Below are mean nearest-neighbour distance and formation energy of 12 crystals that contain aluminium. All values come from vdW-DF3-opt1 calculations in Quantum ESPRESSO.

```
crystal        structure  mean nearest-neighbour distance (Å)  formation energy (eV/atom)
Al2PN               P3m1                                 2.03                       -0.80
Al3GaRu2              C2                                 2.57                       -0.62
GaAlP2             I-42d                                 2.37                       -0.53
ZrAl2Ru            F-43m                                 2.74                       -0.51
AlAs         zinc blende                                 2.46                       -0.51
HfAl2Ru            F-43m                                 2.73                       -0.48
GaAlAs2            I-42d                                 2.46                       -0.40
LiAl3Ag2Te6         P31m                                 2.75                       -0.34
AlAs           rock salt                                 2.64                       -0.25
AlCu7              Fm-3m                                 2.55                       -0.09
AlIn6Sb7              R3                                 2.77                       -0.09
Al7Ag              Fm-3m                                 2.85                        0.00
```

The mean nearest-neighbour distance and the formation energy largely follow each other: a larger mean nearest-neighbour distance usually comes with a higher formation energy. The trend does not hold for ZrAl2Ru and AlCu7. With 2.74 Å against 2.55 Å, the mean nearest-neighbour distance of ZrAl2Ru is larger, while its formation energy, -0.51 eV/atom against -0.09 eV/atom, is lower.